## Crystals of 5 elements: computed Young's modulus, band gap and longitudinal speed of sound

Listed below are the Young's modulus, band gap and longitudinal speed of sound of 18 crystals of 5 elements. The values were calculated with the unnamed code at the PBEsol level.

```
crystal         structure  Young's modulus (GPa)  band gap (eV)  longitudinal speed of sound (km/s)
Ba2Na4SrCaBi4        C2/m                   45.0           0.00                               3.033
LiIn2BiSeS           Imm2                   35.2           0.00                               3.045
Cs2LiGaH4F2          C2/m                   32.8           2.33                               3.149
Al2GaCd3Bi3Te3         Cm                   47.6           0.00                               3.263
CuAg2Se3C3N3           Cm                   24.3           1.64                               3.589
ZnAg2GeSe2S2         Fmm2                   52.6           0.00                               4.112
GaCd2AgSeS3            Cm                   51.3           0.75                               4.161
BeCu2GeTe3Se           P1                   77.5           0.00                               4.164
Al2Ga2GeSb2Te          C2                   74.3           0.62                               4.374
Al2In4SbAs4P           P1                   75.6           0.27                               4.445
AlGa3Cd4As4S4         R3m                   76.1           0.69                               4.605
Sr2CaGa3Ge3H3          R3                  101.0           0.37                               4.720
AlGaInAsP2             Cm                  100.3           0.96                               5.445
Sr3TaAl3Si2O14       P321                  134.0           4.66                               6.140
BaSrZrPdO6          F-43m                  239.3           1.28                               6.719
Al2Ga3InAsN5           P3                  206.3           1.31                               6.875
Sr2MnAlO5F           Pmmm                  278.9           0.00                               7.678
CsRbK2Nb4O12       I4/mmm                  294.0           1.47                               7.939
```

Among the crystals listed, CsRbK2Nb4O12 exhibits the highest Young's modulus, at 294.0 GPa, while CuAg2Se3C3N3 exhibits the lowest, at 24.3 GPa. In most cases, the Young's modulus is higher where the longitudinal speed of sound is higher.

An exception is provided by CuAg2Se3C3N3 and Ba2Na4SrCaBi4: CuAg2Se3C3N3 has the higher longitudinal speed of sound (3.589 km/s against 3.033 km/s), yet its Young's modulus is lower (24.3 GPa against 45.0 GPa). A mean Young's modulus of 236.6 GPa is found for the 4 crystals that contain oxygen, and of 71.4 GPa for the others.

Band gaps obtained with PBEsol are usually smaller than measured ones.